# A table of effective electron mass, band gap and formation energy for crystals that contain aluminium

For 6 crystals that contain aluminium, the effective electron mass, band gap and formation energy were calculated with r2SCAN, using VASP. The results are gathered in the table below. The mean atomic mass follows from the formula alone, so it is not among the calculated results.

```
crystal             electron mass (mₑ)  mean atomic mass (u)  band gap (eV)  formation energy (eV/atom)
ScAl3Ga4N8 (Pm)                    0.3                  32.3            3.2                       -1.17
AlInAs2 (Cm)                       0.1                  72.9            1.1                       -0.49
SrAlGeH (P3m1)                     0.3                  47.1            1.0                       -0.62
YAlGa2N4 (R3m)                     0.4                  38.9            1.3                       -0.81
Y2ScAl8InN12 (Cm)                  0.4                  30.1            3.3                       -1.58
ScAl2In2N5 (I-4m2)                 0.2                  39.9            1.5                       -1.00
```

The band gap ranges from 1.0 eV for SrAlGeH to 3.3 eV for Y2ScAl8InN12. Crystals with a higher formation energy tend to have a smaller band gap. We should not read too much into this tendency. For AlInAs2 the formation energy is -0.49 eV/atom and for SrAlGeH it is -0.62 eV/atom, so AlInAs2 has the higher formation energy. Its band gap, however, is larger, at 1.1 eV against 1.0 eV. The mean band gap is 2.7 eV for the 3 crystals that contain scandium, and 1.1 eV for those that do not.